Table of band gaps for crystals that contain oxygen

Values of band gaps for 9 crystals that contain oxygen. They were calculated in GPAW with PBE. Structures were relaxed with LDA before these calculations. Unlike the other columns, the mean atomic mass is derived from the formula.

```
crystal             mean atomic mass (u)  band gap (eV)
SiO2 (P4_12_12)                       20            5.8
Na2SiO3 (Cmc2_1)                      20            4.3
SiGe3O8 (Immm)                        31            2.6
MgSnO3 (R-3)                          38            3.1
Zr2HfTiO8 (P1)                        45            3.0
BaCaRu2O6 (I-42m)                     48            0.0
Rb2TaNbO6 (P4/mmm)                    54            1.6
Ta2O5 (Cmmm)                          63            2.2
SrNbTeO2 (P4/mmm)                     68            0.0
```

Mean band gap: 4.2 eV for the 3 crystals that contain silicon, 1.7 eV for the rest. Mean atomic mass and band gap tend to move in opposite directions. Where the mean atomic mass is higher, the band gap is mostly smaller. Compare Ta2O5 with BaCaRu2O6. Ta2O5 has the higher mean atomic mass (63 u against 48 u), but its band gap is larger (2.2 eV against 0.0 eV).